**Computed elastic constant C12, shear modulus and elastic constant C11 across crystals that contain nickel**

The table below lists the elastic constant C12, shear modulus and elastic constant C11 of 10 crystals that contain nickel. All values were calculated with PET-OMat-S in UPET.

```
crystal                C12 (GPa)  shear modulus (GPa)  C11 (GPa)
Ni3Ag4Ir (R3m)               120                   49     245.17
TiNiSi (P-62m)                97                   87     265.81
Al2NiRu (P4/mmm)             124                   97     265.57
ZrHfNi2Sn2 (R3m)              69                   74     216.02
ZnNiC2O6 (R-3)                92                   60     259.01
Fe4Co3Ni (Im-3m)             163                   44     175.79
Ni3Si (Cu3Au type)           163                  111     318.98
CoNiPdPtSi8 (R3m)            116                   35     197.84
NiMoSi (half-Heusler)        147                   20     188.85
Al6NiRu (P-6m2)              142                   45     200.21
```

At 111 GPa, Ni3Si tops the table in shear modulus, while NiMoSi sits at the bottom with 20 GPa. Looking down the table, you will see that a higher elastic constant C11 mostly comes with a higher shear modulus, although not in every case. Compare Al2NiRu with TiNiSi. The shear modulus is 97 GPa for Al2NiRu and 87 GPa for TiNiSi, so Al2NiRu has the higher shear modulus. Even so, its elastic constant C11 is lower: 265.57 GPa against 265.81 GPa.

Whether a crystal in this list can be made is a separate question that such calculations do not answer, and some exist only on paper.